**Films with (100) faces: surface energy and density of states near the Fermi level**

PBE calculations in GPAW supply the surface energy and density of states near the Fermi level for the 13 films with (100) faces of this table.

```
crystal	crystal structure	film	surface energy (J/m²)	DOS within 0.2 eV of the Fermi level (states/eV per atom)
ZnNiSn8(100)	C222	6.5 Å	0.33	0.3
Pt2SiGe(100)	Pmma	7.5 Å	0.62	0.3
TaVO4(100)	Cmmm	13.2 Å	0.90	0.4
VS(100)	Pnma	8.8 Å	0.98	0.8
LaPdRuSn2(100)	I-4m2	6.7 Å	1.03	0.6
Al2Cu(100)	I4/mcm	6.1 Å	1.25	0.4
TiAgPd2(100)	Pmmn	9.2 Å	1.32	0.7
TaReSi4(100)	C2/m	7.9 Å	1.95	0.6
Ni3Mo(100)	Pmmn	4.2 Å	2.16	0.9
HfW(100)	Cmmm	6.7 Å	2.29	1.5
TiW(100)	P2_1/m	8.2 Å	2.46	1.3
Pt3W(100)	I4/mmm	5.9 Å	2.54	1.0
ReW4(100)	C2/m	12.9 Å	3.51	0.8
```

Crystals that contain tungsten, 4 in number, average 1.1 states/eV per atom in density of states near the Fermi level. The remaining ones average 0.6 states/eV per atom. As a rule, the surface energy is higher where the density of states near the Fermi level is higher, with some exceptions.

VS(100) has a higher density of states near the Fermi level than TaReSi4(100) (0.8 states/eV per atom against 0.6 states/eV per atom). Its surface energy, at 0.98 J/m², is nevertheless lower than the 1.95 J/m² of TaReSi4(100). Likewise, HfW(100) does not follow the tendency relative to ReW4(100). Its density of states near the Fermi level is higher (1.5 states/eV per atom against 0.8 states/eV per atom), and its surface energy is nevertheless lower (2.29 J/m² against 3.51 J/m²).